Listed below are 13 crystals of space group Cmmm with their minimum direct gaps. These are calculated values, obtained with HSE06@PBE in GPAW. The structures were not relaxed in these calculations but had been relaxed with PBE before. Unlike the other columns, the mean atomic mass is taken from the formula rather than from the calculations.

| crystal | mean atomic mass (u) | minimum direct gap (eV) |
|---|---|---|
| In4Te3S | 109 | 0.51 |
| TaSbO5 | 55 | 1.90 |
| HfTeO4 | 62 | 2.80 |
| TaBiO4 | 76 | 3.24 |
| HfSnO4 | 60 | 3.92 |
| KLiTa2O6 | 50 | 4.07 |
| LuNbO4 | 55 | 4.34 |
| Ca2Br2O | 51 | 4.52 |
| NaLiTa2O6 | 49 | 4.62 |
| Ta3O7F | 61 | 4.67 |
| Ba2Br2O | 90 | 4.76 |
| Sr2Br2O | 70 | 4.83 |
| Lu3TaO7 | 74 | 4.92 |

In the table, Lu3TaO7 has the largest minimum direct gap and In4Te3S the smallest minimum direct gap, with values of 4.92 eV and 0.51 eV respectively. The minimum direct gap does not follow the mean atomic mass in any clear way here.